For 13 films that contain gallium, the electron affinity, ionisation energy and minimum direct gap were calculated with PBE+D3 using GPAW, and the results are collected below. Each crystal structure had first been relaxed with PBEsol, and these calculations build on that.

| crystal | crystal structure | film | electron affinity (eV) | ionisation energy (eV) | minimum direct gap (eV) |
|---|---|---|---|---|---|
| AlGa2SbP2(11-20) | P3m1 | 6.0 Å | 4.76 | 5.0 | 0.231 |
| GaInN2(010) | Pmc2_1 | 11.7 Å | 4.53 | 5.1 | 0.579 |
| AlGaInSb3(010) | Cm | 19.9 Å | 3.79 | 4.4 | 0.622 |
| GaBSb2(11-20) | P3m1 | 7.9 Å | 3.97 | 4.4 | 0.789 |
| Ga3As2P(10-10) | P6_3mc | 10.2 Å | 3.88 | 4.9 | 1.029 |
| AlGa2SbAs2(11-20) | P3m1 | 8.3 Å | 4.04 | 4.9 | 1.146 |
| GaAlSb2(11-20) | R3m | 4.3 Å | 3.76 | 5.0 | 1.386 |
| GaInSbAs(11-20) | P3m1 | 4.3 Å | 3.76 | 5.2 | 1.424 |
| Ga5AsP4(010) | Cm | 7.8 Å | 4.12 | 5.3 | 1.472 |
| AlGa2As2P(100) | I-4m2 | 7.9 Å | 4.12 | 5.2 | 1.539 |
| AlGa2P3(100) | I-4m2 | 7.7 Å | 4.24 | 5.5 | 1.825 |
| GaInP2(11-20) | P3m1 | 4.0 Å | 3.77 | 5.7 | 1.966 |
| GaAlN2(100) | Pmn2_1 | 9.4 Å | 3.38 | 5.9 | 2.493 |

Looking at the minimum direct gap, AlGa2SbP2(11-20) is at the low end of the table with 0.231 eV and GaAlN2(100) at the high end with 2.493 eV. In general, where the minimum direct gap is larger, the ionisation energy is higher too, with some exceptions. It does not hold for AlGa2SbAs2(11-20) and GaInN2(010). Here the crystal with the larger minimum direct gap, AlGa2SbAs2(11-20) (1.146 eV against 0.579 eV), is also the one whose ionisation energy is lower (4.9 eV against 5.1 eV). GaBSb2(11-20) and AlGa2SbP2(11-20) are a further exception. GaBSb2(11-20) has the larger minimum direct gap (0.789 eV against 0.231 eV), yet its ionisation energy is lower (4.4 eV against 5.0 eV). Averaged over the 6 crystals that contain antimony, the minimum direct gap is 0.933 eV. For the rest it is 1.558 eV.